The table holds 13 crystals that contain manganese. It lists their net spin moment per atom, formation energy and mean nearest-neighbour distance. The unnamed code was used to compute these with PBEsol. The mean atomic mass is a property of the formula. The calculations do not produce it.

| crystal | structure | net moment per atom (μB) | formation energy (eV/atom) | mean atomic mass (u) | mean nearest-neighbour distance (Å) |
|---|---|---|---|---|---|
| MnCdBi2 | P4/nmm | 0.87 | 0.2754 | 146.3 | 2.9733 |
| MnAuSb | P4/nmm | 1.02 | 0.3003 | 124.6 | 2.6571 |
| Hf2MnAs2 | Cm | 0.43 | -0.7245 | 112.4 | 2.5528 |
| Mn2PdIr | C2/m | 0.00 | -0.0195 | 102.1 | 2.6030 |
| MnIrGe2 | P6/mmm | 0.43 | -0.0794 | 98.1 | 2.5032 |
| Mn5CoSn6 | Immm | 0.93 | -0.0546 | 87.2 | 2.6450 |
| La4MnFe3Si4 | I-42m | 0.18 | -0.5929 | 74.2 | 2.5379 |
| NbMnGe2 | P2_1 | 0.50 | -0.2360 | 73.3 | 2.4901 |
| Ba2MnCu2Se2O2 | I4/mmm | 0.47 | -1.4290 | 71.8 | 2.3876 |
| HfTi3Mn4 | Fmmm | 0.34 | -0.2115 | 67.7 | 2.5704 |
| MnCoNi6 | P4/mmm | 1.09 | -0.0322 | 58.3 | 2.4492 |
| MnFe3Ni12 | P4/mmm | 1.20 | -0.0868 | 57.9 | 2.4586 |
| MnCoNi2 | Pmmm | 0.00 | 0.0056 | 57.8 | 2.4397 |

In this table, the formation energy and the net spin moment per atom show no clear relation.